This section collects energy above the bulk, layer spacing and mean nearest-neighbour distance for 8 sheets that contain bismuth. All values are my own rev-vdW-DF2 results from VASP 6.6.1.

\begin{tabular}{lrrr}
\hline
crystal & energy above the bulk (J/m²) & layer spacing (Å) & mean nearest-neighbour distance (Å) \\
\hline
Ge2Bi2Se5 & 0.31 & 16.2613 & 2.85 \\
SnBiSbS4 & 0.31 & 12.6563 & 2.79 \\
BiSb3Se6 & 0.34 & 9.5750 & 2.84 \\
NbBiCl & 0.30 & 7.6921 & 2.71 \\
AgBiPCl & 1.11 & 7.4620 & 2.67 \\
AgBiCl2O & 0.83 & 6.4842 & 2.44 \\
BiBr3 & 0.18 & 6.4584 & 2.89 \\
MoBiN3 & 2.74 & 4.9642 & 1.97 \\
\hline
\end{tabular}

I find the largest value of energy above the bulk for MoBiN3, 2.74 J/m², and the smallest for BiBr3, 0.18 J/m². I see a general tendency for the mean nearest-neighbour distance to decrease as the energy above the bulk increases. BiSb3Se6 and NbBiCl go against this: BiSb3Se6 has the higher energy above the bulk of the two (0.34 J/m² against 0.30 J/m²), yet its mean nearest-neighbour distance is larger (2.84 Å against 2.71 Å).